The Fermi velocity and density of states near the Fermi level of 8 crystals that contain titanium were computed in SIESTA at the revPBE level and are listed here.

| crystal | mean Fermi velocity (×10⁵ m/s) | DOS within 0.2 eV of the Fermi level (states/eV per atom) |
|---|---|---|
| TiTaCN (R3m) | 6.4 | 0.348 |
| TiNbCN (R3m) | 6.0 | 0.359 |
| TiWC2 (P4/mmm) | 6.9 | 0.385 |
| TiVCN (R3m) | 4.1 | 0.441 |
| TiN (zinc blende) | 4.9 | 0.448 |
| TiCrCN (R3m) | 3.1 | 0.547 |
| TiNbMo2 (P2/m) | 3.7 | 1.197 |
| TiNi (P4/nmm) | 1.9 | 1.251 |

Crystals with a higher Fermi velocity mostly have a lower density of states near the Fermi level. TiWC2 and TiTaCN run against this tendency: TiWC2 has the higher Fermi velocity (6.9 ×10⁵ m/s against 6.4 ×10⁵ m/s), yet its density of states near the Fermi level is higher, 0.385 states/eV per atom against 0.348 states/eV per atom. Down the group, the Fermi velocity rises without a break: TiVCN 4.1 ×10⁵ m/s, TiNbCN 6.0 ×10⁵ m/s, TiTaCN 6.4 ×10⁵ m/s.